### Calculated effective electron mass and band gap across crystals that contain titanium

Here are 16 crystals that contain titanium with their effective electron mass and band gap. None of these numbers were measured. They come from LDA+U calculations run in SIESTA 5.4.2. The structures themselves were not relaxed here. That was done before, with PBE. The mean atomic mass is simply worked out from the chemical formula, not from the calculations.

```
crystal             mean atomic mass (u)  electron mass (mₑ)  band gap (eV)
TiCu2WO6 (R3)                       45.5               0.971          0.877
SrTiO3 (P4mm)                       36.7               0.634          2.047
K2TiWO6 (R3m)                       40.6               1.033          2.116
Ti2N2O (Cmc2_1)                     27.9               0.899          2.117
SrCaTi2O6 (P4/mmm)                  31.9               0.612          2.180
Na2TiWO6 (R3)                       37.4               0.893          2.221
ZrHfTi2O8 (C222)                    41.1               0.796          2.485
HfTiSi2N4O2 (P1)                    37.1               1.481          2.545
BaSrHfTiO6 (I-4)                    54.7               0.640          2.572
Sr2HfTiO6 (I4/m)                    49.8               0.745          2.793
Sr2ZrTiO6 (Amm2)                    41.0               0.729          2.887
Ca2TiSnO6 (I4/m)                    34.3               0.588          2.959
ZrHf2TiO8 (C222)                    52.0               0.837          3.100
Hf3TiO8 (C222)                      59.3               0.877          3.164
TiO2 (P3_221)                       26.6               1.394          3.707
TiSiCO6 (P2)                        20.4               2.721          3.796
```

There is no obvious pattern between the effective electron mass and the mean atomic mass in these data. TiSiCO6 has the largest effective electron mass in the table, at 2.721 mₑ. Ca2TiSnO6 has the smallest, at 0.588 mₑ.

Split the table in two. The 5 crystals that contain strontium average 0.672 mₑ in effective electron mass, the rest 1.135 mₑ. SrTiO3 and BaSrHfTiO6 nearly match in effective electron mass (0.634 mₑ and 0.640 mₑ). Their mean atomic mass values, 36.7 u and 54.7 u, are far apart.